Crystals of space group R3m that contain carbon and their computed density of states near the Fermi level, lattice parameter a and formation energy

Calculations with AM05 in VASP supply the density of states near the Fermi level, lattice parameter a and formation energy of 10 crystals of space group R3m that contain carbon, and the table collects the results.

| crystal | DOS within 0.2 eV of the Fermi level (states/eV per atom) | a (Å) | formation energy (eV/atom) |
|---|---|---|---|
| TiMoCN | 0.4 | 3.0114 | -0.796 |
| TaVMoC2 | 0.6 | 3.0198 | -0.418 |
| TaNbMoC2 | 0.5 | 3.0970 | -0.450 |
| HfMoCN | 0.4 | 3.1277 | -0.829 |
| Hf3VWC5 | 0.3 | 3.1429 | -0.658 |
| TaSiC2 | 0.4 | 3.1864 | 0.116 |
| Hf2Sn2Pb3C3 | 0.5 | 3.4955 | 0.991 |
| Ge2Sn2Pb3C3 | 0.2 | 3.6465 | 0.962 |
| Ge2SnC | 0.1 | 3.7845 | 0.492 |
| Ge2PbC | 0.1 | 3.8931 | 0.711 |

If we order the crystals by lattice parameter a, we see that those with a larger lattice parameter a mostly also have a higher formation energy, though not in every case. A counterexample is provided by HfMoCN, whose lattice parameter a of 3.1277 Å is larger than the 3.0198 Å of TaVMoC2, while its formation energy (-0.829 eV/atom) is nevertheless lower than the -0.418 eV/atom of TaVMoC2.